## Calculated lattice parameter a and minimum direct gap of crystals with the wurtzite structure

For 10 crystals with the wurtzite structure, the lattice parameter a and minimum direct gap were calculated with MS2 using GPAW 26.7.0. The results are tabulated below. The mean atomic masses were derived from the formulas alone.

```
crystal  a (Å)  mean atomic mass (u)  minimum direct gap (eV)
CdTe     4.585                   120                     1.06
LiI      4.523                    67                     5.21
AlSb     4.347                    74                     1.47
CdSe     4.322                    96                     0.98
CdS      4.158                    72                     1.50
AlAs     4.012                    51                     2.30
GaAs     4.009                    72                     0.84
ZnO      3.243                    41                     0.73
BP       3.185                    21                     3.47
BN       2.538                    12                     9.05
```

CdTe had the largest lattice parameter a, at 4.585 Å, and BN the smallest, at 2.538 Å. Crystals with a larger lattice parameter a mostly had a higher mean atomic mass as well. Against this, LiI had a larger lattice parameter a than CdSe (4.523 Å and 4.322 Å), while its mean atomic mass was lower (67 u and 96 u). Down one group of the periodic table, the lattice parameter a rose steadily: CdS 4.158 Å, CdSe 4.322 Å, CdTe 4.585 Å. For CdTe the lattice parameter a was 4.585 Å and the mean atomic mass 120 u. For LiI the lattice parameter a was close, at 4.523 Å, but the mean atomic mass was 67 u. Averaged over the 3 crystals that contain cadmium, the lattice parameter a was 4.355 Å, against 3.694 Å for the rest.